# Computed elastic constant C33, effective electron mass, refractive index and bulk modulus for a set of crystals of space group I-4 that contain selenium

What follows is a table of elastic constant C33, effective electron mass, refractive index and bulk modulus for 12 crystals of space group I-4 that contain selenium, computed with the unnamed plane-wave code at the PBEsol level.

| crystal | C33 (GPa) | electron mass (mₑ) | long-wavelength refractive index | bulk modulus (GPa) |
|---|---|---|---|---|
| Al4SeC2S | 157.7 | 0.31 | 2.660 | 111.2 |
| AlCu2BSe4 | 121.8 | 0.13 | 3.020 | 85.5 |
| LiAgB2Se4 | 79.0 | 0.57 | 2.798 | 70.8 |
| Zn4BeSe5 | 96.4 | 0.12 | 2.665 | 67.7 |
| Mg4BeSe5 | 69.7 | 0.19 | 2.255 | 52.7 |
| LiAl2AgSe4 | 61.0 | 0.18 | 2.475 | 48.8 |
| GaCuSiSe4 | 67.1 | 0.18 | 2.989 | 44.1 |
| ZnAlGaSe4 | 67.5 | 0.16 | 2.692 | 42.4 |
| AlAgSiSe4 | 56.1 | 0.20 | 2.754 | 38.3 |
| AlGaCdSe4 | 51.8 | 0.15 | 2.682 | 36.9 |
| Ga2CdSe4 | 53.9 | 0.13 | 2.791 | 36.6 |
| GaAgSiSe4 | 50.9 | 0.18 | 2.804 | 36.2 |

The bulk modulus ranges from 36.2 GPa for GaAgSiSe4 up to 111.2 GPa for Al4SeC2S. A higher bulk modulus mostly goes together with a higher elastic constant C33 in this set, with some exceptions. An example that runs the other way is LiAl2AgSe4, whose bulk modulus of 48.8 GPa is higher than the 42.4 GPa of ZnAlGaSe4, while its elastic constant C33, 61.0 GPa, is lower than the 67.5 GPa found for ZnAlGaSe4.